Using the unnamed code with PBE, we computed the formation energy, band gap, volume per atom and density of 8 crystals of space group C2. The table summarizes the results.

| crystal | formation energy (eV/atom) | band gap (eV) | volume per atom (Å³) | density (g/cm³) |
|---|---|---|---|---|
| Si2GeO6 | -2.37 | 4.559 | 13.63 | 3.04 |
| ScGaSi2O7 | -2.71 | 4.028 | 11.18 | 3.82 |
| Ga3In2P5 | -0.35 | 1.033 | 22.94 | 4.30 |
| Ga3In2As5 | -0.30 | 0.000 | 25.93 | 5.21 |
| Ti3TaSi6Ge2 | -0.48 | 0.000 | 14.74 | 5.99 |
| Ga3In2N5 | -0.18 | 0.525 | 13.33 | 6.34 |
| Au4Br3N3 | 0.87 | 0.000 | 21.45 | 8.28 |
| Ta4AsP3 | -0.84 | 0.000 | 16.30 | 11.35 |

The highest density in the table belongs to Ta4AsP3 (11.35 g/cm³), the lowest to Si2GeO6 (3.04 g/cm³). Crystals with a higher density tend to have a smaller band gap. Ga3In2N5 runs against this trend: its density is higher than that of Ga3In2As5 (6.34 g/cm³ against 5.21 g/cm³), yet its band gap, at 0.525 eV, is larger than the 0.000 eV of Ga3In2As5. For the 3 crystals that contain silicon, the mean density is 4.28 g/cm³, compared with 7.10 g/cm³ for all other entries.